**A worked example: lattice parameter c, elastic constant C33 and transverse speed of sound in crystals of space group P4/mmm that contain oxygen**

Each row of the table is one of 7 crystals of space group P4/mmm that contain oxygen, and the columns give the lattice parameter c, elastic constant C33 and transverse speed of sound. These values were obtained by calculation with HSE06 in the unnamed code.

| crystal | c (Å) | C33 (GPa) | transverse speed of sound (km/s) |
|---|---|---|---|
| Ba6SiGeO2 | 10.7287 | 81.70 | 2.35 |
| InSb2BrO4 | 9.0604 | 89.11 | 2.48 |
| Sr6SiGeO2 | 10.0783 | 107.82 | 3.12 |
| Ca6SiGeO2 | 9.4191 | 136.77 | 4.31 |
| CaYFe2O5 | 7.3077 | 186.39 | 3.57 |
| Ca2Ti2O5 | 7.2911 | 188.81 | 4.27 |
| SrYFe2O5 | 7.3634 | 192.90 | 3.65 |

The highest transverse speed of sound belongs to Ca6SiGeO2 (4.31 km/s), the lowest to Ba6SiGeO2 (2.35 km/s). As a rough rule, crystals with a higher elastic constant C33 also tend to have a higher transverse speed of sound. SrYFe2O5 and Ca6SiGeO2 run against this tendency. SrYFe2O5 has the higher elastic constant C33 of the two (192.90 GPa and 136.77 GPa), while its transverse speed of sound is lower (3.65 km/s and 4.31 km/s). Calculations like these do not tell us whether all of these crystals can actually be made. Some of them exist only on paper.